Table of computed density, maximum zone-centre phonon frequency without LO shift and bulk modulus for crystals of space group Cm

We compute the density, maximum zone-centre phonon frequency without LO shift and bulk modulus of 12 crystals of space group Cm with MACE-MPA-0, using MACE, and collect the results in the table below.

```
crystal,density (g/cm³),"max. phonon at Γ, no LO shift (cm⁻¹)",bulk modulus (GPa)
In3AuSn,8.6,113.8,38
Hg2SeS,7.3,244.2,43
AlGa2InSb4,5.1,284.6,47
Al3B3Bi2SbAs3,5.6,380.0,68
AlSbP2,3.6,380.1,40
AlIn2As2P,4.6,402.4,66
B6Sb5As,5.8,487.2,118
Ta2W3N5,15.9,495.3,381
Zr3Ti3WN7,7.6,518.4,241
HfTi2O5,6.0,593.5,105
Fe3NiB4,7.1,684.9,233
AlGa3In2N6,5.9,703.8,146
```

The maximum zone-centre phonon frequency without LO shift and the bulk modulus follow a common trend: where the maximum zone-centre phonon frequency without LO shift is higher, the bulk modulus is usually higher too. Compared with Ta2W3N5, AlGa3In2N6 has a higher maximum zone-centre phonon frequency without LO shift (703.8 cm⁻¹ against 495.3 cm⁻¹), yet a lower bulk modulus (146 GPa against 381 GPa), contrary to the trend. AlSbP2 and AlGa2InSb4 form another exception. AlSbP2 has the higher maximum zone-centre phonon frequency without LO shift (380.1 cm⁻¹ versus 284.6 cm⁻¹), yet its bulk modulus is lower (40 GPa versus 47 GPa). AlGa3In2N6 has the highest maximum zone-centre phonon frequency without LO shift in the table (703.8 cm⁻¹), and In3AuSn has the lowest maximum zone-centre phonon frequency without LO shift (113.8 cm⁻¹).